**Survey of maximum atomic spin moment and density of states near the Fermi level across point defects in crystals that contain nickel**

The maximum atomic spin moment and density of states near the Fermi level tabulated here were calculated for 7 point defects in crystals that contain nickel. The calculations used r2SCAN and were run in the unnamed plane-wave code.

```
crystal   crystal structure                                      defect  max. spin moment of an atom (μB)  DOS within 0.4 eV of the Fermi level (states/eV per atom)
NbNiGe2              P4/nmm           Nb interstitial, cell of 33 atoms                               0.2                                                        0.5
FeNi3            Cu3Au type                  Mn-doped, cell of 32 atoms                               3.6                                                        0.6
MnZnNi6              P4/mmm         Ni-on-Mn antisite, cell of 32 atoms                               3.6                                                        0.8
LaNi5                P6/mmm  Ni vacancy (6-fold site), cell of 35 atoms                               0.5                                                        0.9
Ni3Pt            Cu3Au type                  Fe-doped, cell of 32 atoms                               3.3                                                        1.1
CoNi9Pd2             P4/mmm                Pd vacancy, cell of 47 atoms                               2.1                                                        1.1
Ni                      fcc                                     6.25% W                               0.8                                                        1.1
```

In this table the maximum atomic spin moment and the density of states near the Fermi level vary without any obvious connection to one another.